We calculated the outward shift of the neighbours, density of states near the Fermi level and defect formation energy of 15 point defects in crystals that contain aluminium with r2SCAN. The calculations were run in the unnamed code, and the results are collected in the table below.

```
crystal     crystal structure                                                                         defect  mean outward shift of neighbours (Å)  DOS within 0.4 eV of the Fermi level (states/eV per atom)  defect formation energy (eV)
Zr2Al4C5                 R-3m                                            Al-on-Zr antisite, cell of 44 atoms                                 -0.02                                                        0.1                          3.68
AlCu                   P4/mmm                                                   Cu vacancy, cell of 31 atoms                                 -0.03                                                        0.3                         -0.15
Al13Os4                  C2/m                                     Al vacancy (site 4 of 7), cell of 33 atoms                                 -0.10                                                        0.3                          0.95
Ti3Al2W3C4              P-3m1                                      W vacancy (3-fold site), cell of 47 atoms                                 -0.01                                                        0.3                          2.47
ZrAl3                  I4/mmm                              Zr-on-Al antisite (site 1 of 3), cell of 40 atoms                                  0.04                                                        0.3                          4.08
La2Al2GaAs               Imm2                                            As-on-Ga antisite, cell of 30 atoms                                  0.06                                                        0.4                         -0.22
Nb6AlSiC4               P-6m2                                     Nb vacancy (site 1 of 3), cell of 47 atoms                                  0.01                                                        0.4                          3.70
Mg2AlIn                  P2/m                                                   Al vacancy, cell of 31 atoms                                  0.02                                                        0.4                          0.39
Zr5Al2C3                 R-3m                                                   Al vacancy, cell of 29 atoms                                  0.00                                                        0.4                          2.69
TiNbAl6                  C2/m                     Al vacancy (next to 8 Al, 3 Nb and 1 Ti), cell of 23 atoms                                 -0.04                                                        0.5                          2.99
TiAl2                    Cmmm                                                   Ti vacancy, cell of 35 atoms                                 -0.03                                                        0.5                          2.29
AlNi                     R-3m  Ni-on-Al antisite, +1.6% biaxial strain in the (0001) plane, cell of 32 atoms                                 -0.05                                                        0.5                          1.53
Al2WMo5                 P-4m2                                                    W vacancy, cell of 31 atoms                                  0.00                                                        0.5                          3.43
TiAl2NiCu4               Pmmm              Ni-on-Al antisite (next to 2 Al, 8 Cu and 2 Ti), cell of 32 atoms                                 -0.04                                                        0.6                          0.05
Ti4Al5Ag               P4/mmm                                     Al vacancy (site 1 of 3), cell of 39 atoms                                 -0.01                                                        0.7                          2.96
```

- The highest defect formation energy in the table belongs to the Zr-on-Al antisite in ZrAl3 (4.08 eV). The lowest defect formation energy belongs to the As-on-Ga antisite in La2Al2GaAs (-0.22 eV).
- The outward shift of the neighbours does not follow the defect formation energy in any clear way across the crystals listed.
- For the 3 crystals that contain zirconium, the mean defect formation energy comes to 3.48 eV. The remaining crystals give a mean of 1.70 eV.

Only neutral defects are included. Their energies are given for exchange of atoms with the pure elements.